**Table of bulk modulus, minimum direct gap, formation energy and transverse speed of sound, crystals that contain barium**

We calculated bulk modulus, minimum direct gap, formation energy and transverse speed of sound for 14 crystals that contain barium. The runs used r2SCAN in the unnamed plane-wave code. Results are in the table.

\begin{tabular}{lrrrrr}
\hline
crystal & structure & bulk modulus (GPa) & minimum direct gap (eV) & formation energy (eV/atom) & transverse speed of sound (km/s) \\
\hline
Ba2AgSbO6 & I4/m & 113 & 1.1 & -1.9038 & 2.5 \\
BaWO4 & I4\_1/a & 63 & 5.3 & -2.8761 & 2.0 \\
Ba2MgTeO6 & Fm-3m & 126 & 2.9 & -2.5212 & 3.5 \\
BaO2 & I4/mmm & 77 & 2.7 & -2.0883 & 2.7 \\
BaZrTe3 & Pnma & 35 & 0.2 & -1.4801 & 1.8 \\
Ba2SrHf3O9 & P4/mmm & 172 & 4.4 & -3.6411 & 3.7 \\
BaZrS3 & Pnma & 54 & 1.1 & -2.1655 & 2.6 \\
Ba2SrF6 & P-3m1 & 64 & 7.3 & -4.1899 & 2.4 \\
BaSrHf2O6 & Cmmm & 165 & 4.4 & -3.6348 & 3.6 \\
Ba2LiReO6 & Fm-3m & 94 & 2.4 & -2.5925 & 2.6 \\
Ba8Sb4H2O & I4/mmm & 35 & 1.0 & -1.4182 & 2.1 \\
BaTiO3 & cubic perovskite & 181 & 2.3 & -3.4035 & 4.4 \\
BaSrO2 & P-3m1 & 82 & 3.2 & -2.7959 & 2.6 \\
Ba3ZrSn2O9 & P4/mmm & 160 & 2.6 & -2.8478 & 3.9 \\
\hline
\end{tabular}

- The transverse speed of sound of BaTiO3 is the highest in the set (4.4 km/s). The transverse speed of sound of BaZrTe3 is the lowest (1.8 km/s).
- Sorting by transverse speed of sound roughly sorts by bulk modulus too. A higher transverse speed of sound mostly means a higher bulk modulus.
- Compare BaO2 and Ba2AgSbO6. Transverse speed of sound: 2.7 km/s and 2.5 km/s. Bulk modulus: 77 GPa and 113 GPa. So BaO2 has the higher transverse speed of sound but the lower bulk modulus.
- Mean transverse speed of sound: 3.1 km/s for the 11 crystals that contain oxygen, 2.3 km/s for the rest.